# Calculated density of states near the Fermi level, surface energy, mean nearest-neighbour distance and work function for films with (010) faces

I ran rev-vdW-DF2 calculations in CP2K for 6 films with (010) faces, and the table collects the resulting density of states near the Fermi level, surface energy, mean nearest-neighbour distance and work function.

```
crystal       crystal structure    film  DOS within 0.2 eV of the Fermi level (states/eV per atom)  surface energy (J/m²)  mean nearest-neighbour distance (Å)  work function (eV)
Hf2TaC3(010)               Immm   9.1 Å                                                        0.2                  2.052                               2.2112               3.850
Pt2SiGe(010)             Pmc2_1  18.1 Å                                                        0.4                  1.882                               2.4308               4.853
HfTiN2(010)                Pmmn   8.8 Å                                                        0.4                  1.837                               2.1147               2.618
ZrTi2N3(010)               Immm   8.8 Å                                                        0.5                  1.658                               2.0937               2.913
PdSn(010)                  Pnma   7.9 Å                                                        0.5                  1.138                               2.7073               4.457
WMo(010)                   Cmmm   6.7 Å                                                        0.9                  3.430                               2.6800               4.954
```

The largest work function in the table belongs to WMo(010) (4.954 eV), and the smallest to HfTiN2(010) (2.618 eV). If you compare work functions and mean nearest-neighbour distances, the crystals with the larger work functions mostly also have the larger mean nearest-neighbour distances. An example that does not fit is Pt2SiGe(010) against PdSn(010): 4.853 eV against 4.457 eV in work function, but 2.4308 Å against 2.7073 Å in mean nearest-neighbour distance, so the mean nearest-neighbour distance of Pt2SiGe(010) is smaller.